Calculated change in volume per atom and maximum gap near the Fermi level for point defects in crystals that contain carbon

We calculated change in volume per atom and maximum gap near the Fermi level for 11 point defects in crystals that contain carbon. The runs used PBEsol in Quantum ESPRESSO 7.5. Results are in the table.

```
crystal  crystal structure                                           defect  change in volume (%)  max. gap near the Fermi level (eV)
TiC            zinc blende                                            25% N                 -2.56                               0.315
Na2PdC2              P-3m1  25% B, −1.2% biaxial strain in the (0001) plane                  1.59                               0.321
Si4SnC5               P3m1                        B-doped, cell of 40 atoms                  1.03                               1.030
TiSiC2              P6_3mc                       Zr-doped, cell of 32 atoms                  1.59                               1.039
CuCSN               P6_3mc                       Zn-doped, cell of 32 atoms                  1.06                               1.135
GeC            zinc blende                       Al-doped, cell of 32 atoms                  0.16                               1.539
Si4GeC5               P3m1                       Sb-doped, cell of 40 atoms                  1.53                               1.539
MgAl2C2              P-3m1                                          8.33% P                  4.46                               1.565
SiC               wurtzite                        N-doped, cell of 48 atoms                 -0.52                               2.115
C                 P6_3/mmc                        N-doped, cell of 48 atoms                 -0.30                               2.786
CO2               P4_12_12                                           25% Sb                 31.71                               2.819
```

The change in volume per atom of CO2 with 25% Sb is the largest in the set (31.71 %). The change in volume per atom of TiC with 25% N is the smallest (-2.56 %). There is no clear trend between the maximum gap near the Fermi level and the change in volume per atom here. Compare N-doped C and CO2 with 25% Sb. Maximum gap near the Fermi level: 2.786 eV and 2.819 eV, almost equal. Change in volume per atom: -0.30 % and 31.71 %, clearly apart.